**The formation energy and minimum direct gap of crystals of space group Fm-3m**

For 17 crystals of space group Fm-3m, the formation energy and minimum direct gap were calculated with r2SCAN using the unnamed plane-wave code and are given below.

| crystal | formation energy (eV/atom) | minimum direct gap (eV) |
|---|---|---|
| CaSiF6 | -3.77 | 8.330 |
| Cs2ZrF6 | -3.66 | 7.891 |
| Sr6HfO8 | -3.18 | 4.136 |
| Sr2ZrGeO6 | -3.06 | 4.843 |
| Ba2TiSnO6 | -2.94 | 3.462 |
| Sr2NbInO6 | -2.86 | 4.194 |
| CsLiTa2O6 | -2.66 | 2.563 |
| KZr2BiO6 | -2.64 | 1.263 |
| HfTiPb2O6 | -2.63 | 2.973 |
| Ba2NaReO6 | -2.55 | 2.402 |
| ZrSnPb2O6 | -2.13 | 3.035 |
| Cs2ZrBr6 | -2.05 | 3.190 |
| Cs2LiLaI6 | -1.86 | 3.467 |
| Cs2AlCuCl6 | -1.75 | 1.158 |
| Cs2ZrI6 | -1.64 | 2.123 |
| Na3Bi | -0.49 | 0.246 |
| Rb3Bi | -0.47 | 0.677 |

In most cases, the minimum direct gap is smaller where the formation energy is higher. Cs2LiLaI6 departs from this trend: its formation energy of -1.86 eV/atom exceeds the -2.66 eV/atom of CsLiTa2O6, yet its minimum direct gap of 3.467 eV is larger than the 2.563 eV of CsLiTa2O6. The minimum direct gap spans from 0.246 eV for Na3Bi to 8.330 eV for CaSiF6.